### Table of band gap and density for crystals of two elements

Each row of the table is one of 18 crystals of two elements. The columns give band gap and density, calculated with r2SCAN+D4 and the program VASP 6.6.1.

| crystal | band gap (eV) | density (g/cm³) |
|---|---|---|
| KBr (rock salt) | 5.105 | 2.8 |
| NaBr (rock salt) | 5.098 | 3.3 |
| NaI (P6_3/mmc) | 4.209 | 3.1 |
| MgI2 (CdI2 type) | 4.144 | 4.4 |
| KH (rock salt) | 3.887 | 1.5 |
| BaO2 (I4/mmm) | 2.743 | 5.7 |
| GaN (zinc blende) | 2.192 | 6.1 |
| SiSe2 (P3_221) | 1.958 | 4.1 |
| GaP (zinc blende) | 1.837 | 4.2 |
| SiSe2 (CdI2 type) | 0.738 | 4.7 |
| HgTe (P3_121) | 0.716 | 8.7 |
| GaSb (R-3m) | 0.254 | 5.5 |
| LiAg3 (Cu3Au type) | 0.000 | 8.4 |
| TmSb (rock salt) | 0.000 | 8.2 |
| BaIn4 (I4/mmm) | 0.000 | 6.6 |
| TmN (rock salt) | 0.000 | 11.1 |
| TeSe3 (R-3c) | 0.000 | 6.1 |
| SeS3 (Im-3m) | 0.000 | 4.0 |

Next we compare the density with the band gap. Crystals with a higher density mostly have a smaller band gap. GaN and SeS3 run against this tendency. Although GaN has the higher density (6.1 g/cm³, compared with 4.0 g/cm³ for SeS3), its band gap of 2.192 eV is larger than the 0.000 eV of SeS3. For TmN the density is 11.1 g/cm³, the highest value in the table. For KH it is 1.5 g/cm³, the lowest value.